# Computed elastic constant C44 and Debye temperature, crystals of four elements

This table collects elastic constant C44 and Debye temperature for 15 crystals of four elements, all obtained from MACE-MPA-0+D3(BJ) calculations in MACE.

| crystal | structure | C44 (GPa) | elastic Debye temperature (K) |
|---|---|---|---|
| MgCd4Te2Se3 | R3m | 10 | 163.4 |
| In5Sb2AsP2 | R3m | 15 | 199.5 |
| In4SbAs2P | P3m1 | 18 | 209.5 |
| BaSrTeO | P4/mmm | 18 | 248.0 |
| Mg2AlAgSe4 | I-42m | 22 | 224.2 |
| GaIn3Bi2As2 | P-4m2 | 23 | 164.6 |
| Mg3Zn2CdO6 | P3m1 | 29 | 412.4 |
| ZnAl4As4Se | R3m | 29 | 341.6 |
| LaNbSi2O8 | I-4m2 | 51 | 514.1 |
| Sc2GaInO6 | P-3m1 | 66 | 432.6 |
| HfZn2SnO6 | R3 | 76 | 473.9 |
| BaTaSbO6 | F-43m | 94 | 541.5 |
| Y2ScAlO6 | P-6m2 | 98 | 552.9 |
| LuScAl2O6 | R3 | 103 | 609.8 |
| YSc2Al2N5 | R3m | 136 | 798.5 |

YSc2Al2N5 has the highest Debye temperature in the table, 798.5 K, and MgCd4Te2Se3 the lowest, 163.4 K. Crystals with a higher Debye temperature mostly have a higher elastic constant C44 as well. One exception is BaSrTeO against GaIn3Bi2As2: BaSrTeO has the higher Debye temperature (248.0 K against 164.6 K), yet its elastic constant C44 is lower (18 GPa against 23 GPa). Averaged over the 4 crystals that contain scandium, the Debye temperature is 598.5 K. Over the remaining crystals it is 317.5 K.